**Calculated density, Fermi velocity and volume per atom of crystals of three elements**

The table below lists the density, Fermi velocity and volume per atom of 10 crystals of three elements, all calculated with PBE in VASP.

| crystal | structure | density (g/cm³) | mean Fermi velocity (×10⁵ m/s) | volume per atom (Å³) |
|---|---|---|---|---|
| NbWC2 | R-3m | 11.50 | 6.90 | 10.9 |
| TaNbB2 | R-3m | 10.05 | 5.92 | 12.2 |
| FeNi2Pt | P-6m2 | 12.11 | 2.98 | 12.6 |
| TiCu2Ag | F-43m | 8.03 | 3.02 | 14.6 |
| CoCuAg2 | P-6m2 | 9.48 | 4.48 | 14.8 |
| TaWSi2 | P-6m2 | 11.20 | 4.61 | 15.6 |
| GaCuPt | half-Heusler | 11.20 | 8.76 | 16.2 |
| MnCd2Cu | P4/mmm | 8.27 | 4.88 | 17.2 |
| NaSmS2 | P4/mmm | 4.22 | 0.81 | 23.4 |
| InAlSb2 | R-3m | 6.03 | 7.55 | 26.5 |

Look down the table and a trend appears: crystals whose volume per atom is larger usually have a density that is lower. The trend does not hold for GaCuPt and TiCu2Ag. With 16.2 Å³ against 14.6 Å³, GaCuPt is the one whose volume per atom is larger, but its density is higher (11.20 g/cm³ against 8.03 g/cm³).

GaCuPt is the denser of the two even though each of its atoms has more room. The reason is that its atoms are heavier on average, 109.45 u against 70.71 u for TiCu2Ag. Density is mean atomic mass divided by volume per atom, so the heavier atoms more than make up for the extra volume. FeNi2Pt has the highest density in the table, at 12.11 g/cm³, and NaSmS2 the lowest, at 4.22 g/cm³.